# How point defects in crystals that contain thorium compare in defect formation energy and maximum shift of a host atom

Each of the 6 point defects in crystals that contain thorium in this table has its defect formation energy and maximum shift of a host atom from a SevenNet-0 calculation run in SevenNet.

| crystal | crystal structure | defect | defect formation energy (eV) | max. shift of a host atom (Å) |
|---|---|---|---|---|
| Th2SbN2 | I4/mmm | Sb vacancy, −2% biaxial strain in the (001) plane, cell of 24 atoms | −0.05 | 0.14 |
| ThGeSe | I4/mmm | H interstitial, cell of 31 atoms | −0.02 | 0.14 |
| ThSO | P4/nmm | Cu interstitial, cell of 25 atoms | 1.02 | 0.09 |
| ThRu2B2 | Fddd | B vacancy, cell of 29 atoms | 1.26 | 0.39 |
| ThGaRh | P-62m | Th-on-Rh antisite (next to 6 Ga and 3 Th), cell of 27 atoms | 3.13 | 0.29 |
| ThCr2Si2 | I4/mmm | Th interstitial, cell of 26 atoms | 6.02 | 0.96 |

In most rows, maximum shift of a host atom and defect formation energy move together: a larger maximum shift of a host atom usually comes with a higher defect formation energy. One pair that goes against it is the Sb vacancy in Th2SbN2 and the Cu interstitial in ThSO. Although the Sb vacancy in Th2SbN2 has the larger maximum shift of a host atom, 0.14 Å compared with 0.09 Å, its defect formation energy of −0.05 eV is lower than the 1.02 eV of the Cu interstitial in ThSO. Across the table, defect formation energies run from −0.05 eV for the Sb vacancy in Th2SbN2 to 6.02 eV for the Th interstitial in ThCr2Si2. Each defect is neutral, and any atom added or removed is taken from or given to the pure element.